Calculated values of the Debye temperature, mean nearest-neighbour distance, Young's modulus and effective electron mass for 10 crystals that contain tantalum are summarized below. The calculations used PBEsol as implemented in the unnamed plane-wave code.

```
crystal         structure  elastic Debye temperature (K)  mean nearest-neighbour distance (Å)  Young's modulus (GPa)  electron mass (mₑ)
TaCu3Se4            P-43m                          231.0                                 2.43                  61.97                1.07
TaAgS3                R3c                          201.8                                 2.35                  47.80                0.41
Rb2KTa3O9            P3m1                          385.3                                 2.13                 150.62                0.43
Ta2Zn3CdN6             C2                          309.3                                 1.99                 105.24                0.45
Li4TaNb2BiO12          R3                          531.5                                 1.95                 191.27                2.37
TaGaO4               P2/c                          499.7                                 1.93                 234.58                0.90
ScTaO4             Pmn2_1                          307.0                                 1.91                  69.33                0.87
LaTaGe2O8           I-4m2                          455.3                                 1.84                 175.19                0.43
Sr3TaAl3Si2O14       P321                          480.2                                 1.81                 134.02                0.93
LaTaSiGeO8          I-4m2                          499.9                                 1.79                 197.03                0.62
```

The highest Young's modulus in the table belongs to TaGaO4 (234.58 GPa), and the lowest to TaAgS3 (47.80 GPa). As a rule, though not without exceptions, the crystals with the higher Debye temperatures also show the higher Young's moduli. Compared with TaGaO4, Li4TaNb2BiO12 has a higher Debye temperature (531.5 K versus 499.7 K) but a Young's modulus that is lower (191.27 GPa versus 234.58 GPa), contrary to the general tendency.